**Crystals that contain silicon: density and volume per atom**

We consider here 17 crystals that contain silicon, whose density and volume per atom were computed with SCAN in VASP and are listed in the table that follows.

| crystal | density (g/cm³) | volume per atom (Å³) |
|---|---|---|
| CaAl2Si2 (P-3m1) | 2.381 | 20.949 |
| Si13Ge (R3) | 2.575 | 20.161 |
| TiSiC2 (P6_3mc) | 3.555 | 11.673 |
| SiGe (zinc blende) | 3.920 | 21.331 |
| TiNiSi4 (P2/c) | 4.606 | 13.152 |
| SiGeSn (Pmm2) | 4.762 | 25.507 |
| NbSiC2 (P6_3mc) | 4.854 | 12.402 |
| FeSi2 (P4/mmm) | 5.128 | 12.091 |
| ZrHfSi2O8 (I-4m2) | 5.843 | 10.748 |
| SiGeSn2O8 (Pmmm) | 6.207 | 10.392 |
| Cd2Si (antifluorite) | 6.444 | 21.726 |
| AlFe2Si (Heusler) | 6.531 | 10.600 |
| NbSi2Sn2PbC2 (Pm) | 6.921 | 18.526 |
| SiSn2Pb5 (R3m) | 7.362 | 36.693 |
| Co4Si3Ge (R3) | 7.583 | 10.747 |
| HfWSi4 (Amm2) | 8.905 | 14.751 |
| TaWSi2Ge2 (P4mm) | 10.767 | 14.554 |

Of the crystals in the table, TaWSi2Ge2 has the highest density, at 10.767 g/cm³, and CaAl2Si2 the lowest, at 2.381 g/cm³. One looks in vain here for a systematic link between the density and the volume per atom. The relation used throughout is that density is the mean atomic mass divided by the volume per atom, the factor 1.6605 converting from u per Å³ to g/cm³.